**Maximum zone-centre phonon frequency without LO shift and estimated Vickers hardness of crystals that contain tin**

All the values in the table below come from calculations, not measurements: MACE-MPA-0 in MACE 0.3.16 was used to work out the maximum zone-centre phonon frequency without LO shift and estimated Vickers hardness of 6 crystals that contain tin.

| crystal | max. phonon at Γ, no LO shift (cm⁻¹) | estimated Vickers hardness (GPa) |
|---|---|---|
| SiGe5Sn4 (Imm2) | 308.14 | 3.02 |
| Si9Sn5 (R3m) | 399.54 | 4.18 |
| Si5Ge3Sn2 (R3m) | 389.31 | 4.82 |
| SiGe4Sn (P2_1) | 316.41 | 5.26 |
| Ge2SnN4 (P2_1/m) | 769.14 | 7.66 |
| Si7SnC8 (P3m1) | 856.87 | 21.20 |

There is a tendency here: the higher the maximum zone-centre phonon frequency without LO shift, the higher the estimated Vickers hardness. It does not hold for every pair. Compared with SiGe4Sn, Si9Sn5 has the higher maximum zone-centre phonon frequency without LO shift (399.54 cm⁻¹ against 316.41 cm⁻¹), yet its estimated Vickers hardness of 4.18 GPa is lower than the 5.26 GPa of SiGe4Sn.